# Calculated distance to the site's neighbours and change in volume per atom of point defects in crystals that contain tellurium

The following table gives calculated values for 19 point defects in crystals that contain tellurium. The distance to the site's neighbours and change in volume per atom were computed with r2SCAN+D3(BJ)-ATM, and all runs were performed with the unnamed plane-wave code.

```json
[
  {"crystal": "Mg2Zn2Hg3Te7", "crystal structure": "Cm", "defect": "In-doped, cell of 28 atoms", "mean distance to neighbours (Å)": 2.88, "change in volume (%)": 2.742},
  {"crystal": "In2GeTe", "crystal structure": "I-42d", "defect": "Sb-doped, cell of 32 atoms", "mean distance to neighbours (Å)": 2.82, "change in volume (%)": 2.135},
  {"crystal": "Al2CuAgTe4", "crystal structure": "I-42m", "defect": "Ge-doped, cell of 32 atoms", "mean distance to neighbours (Å)": 2.76, "change in volume (%)": 0.811},
  {"crystal": "Zn3Cd3TeSe5", "crystal structure": "P3m1", "defect": "Ga-doped, cell of 48 atoms", "mean distance to neighbours (Å)": 2.57, "change in volume (%)": 0.733},
  {"crystal": "HgTe", "crystal structure": "zinc blende", "defect": "Sc-doped, cell of 32 atoms", "mean distance to neighbours (Å)": 2.81, "change in volume (%)": 0.685},
  {"crystal": "InCuTe2", "crystal structure": "I-42d", "defect": "Bi-doped, cell of 32 atoms", "mean distance to neighbours (Å)": 2.74, "change in volume (%)": 0.348},
  {"crystal": "ZrTe", "crystal structure": "WC type", "defect": "I-doped, cell of 36 atoms", "mean distance to neighbours (Å)": 2.94, "change in volume (%)": 0.158},
  {"crystal": "BeTe", "crystal structure": "zinc blende", "defect": "Sn-doped, cell of 54 atoms", "mean distance to neighbours (Å)": 2.50, "change in volume (%)": 0.082},
  {"crystal": "HfTe2", "crystal structure": "CdI2 type", "defect": "Bi-doped, −2% biaxial strain in the (0001) plane, cell of 27 atoms", "mean distance to neighbours (Å)": 2.98, "change in volume (%)": 0.002},
  {"crystal": "CdTe", "crystal structure": "wurtzite", "defect": "Ga-doped, cell of 36 atoms", "mean distance to neighbours (Å)": 2.78, "change in volume (%)": -0.005},
  {"crystal": "ZnCdTe2", "crystal structure": "R3m", "defect": "Ga-doped, cell of 28 atoms", "mean distance to neighbours (Å)": 2.71, "change in volume (%)": -0.177},
  {"crystal": "Ga3InTeSe3", "crystal structure": "P3m1", "defect": "Br-doped, −0.75% biaxial strain in the (0001) plane, cell of 32 atoms", "mean distance to neighbours (Å)": 2.64, "change in volume (%)": -0.737},
  {"crystal": "As2Te3", "crystal structure": "R-3m", "defect": "Bi-doped, cell of 35 atoms", "mean distance to neighbours (Å)": 2.94, "change in volume (%)": -1.009},
  {"crystal": "Hf3Te2S4", "crystal structure": "P3m1", "defect": "Ta-doped, cell of 36 atoms", "mean distance to neighbours (Å)": 2.51, "change in volume (%)": -1.241},
  {"crystal": "Sb2TeSe2", "crystal structure": "R3m", "defect": "Si-doped, cell of 35 atoms", "mean distance to neighbours (Å)": 2.82, "change in volume (%)": -1.265},
  {"crystal": "AlCdBiTe", "crystal structure": "R3m", "defect": "Se-doped, cell of 28 atoms", "mean distance to neighbours (Å)": 2.64, "change in volume (%)": -1.417},
  {"crystal": "Bi3Te2S", "crystal structure": "P-3m1", "defect": "25% Se", "mean distance to neighbours (Å)": 3.09, "change in volume (%)": -2.326},
  {"crystal": "Bi2TeI", "crystal structure": "R-3m", "defect": "P-doped, cell of 32 atoms", "mean distance to neighbours (Å)": 2.73, "change in volume (%)": -2.779},
  {"crystal": "BiSb3Te3S3", "crystal structure": "R3m", "defect": "16.7% P", "mean distance to neighbours (Å)": 2.68, "change in volume (%)": -3.929}
]
```

Within this set of crystals, the change in volume per atom gives no reliable indication of the distance to the site's neighbours. Of the crystals in the table, In-doped Mg2Zn2Hg3Te7 has the largest change in volume per atom, at 2.742 %, and BiSb3Te3S3 with 16.7% P the smallest, at −3.929 %.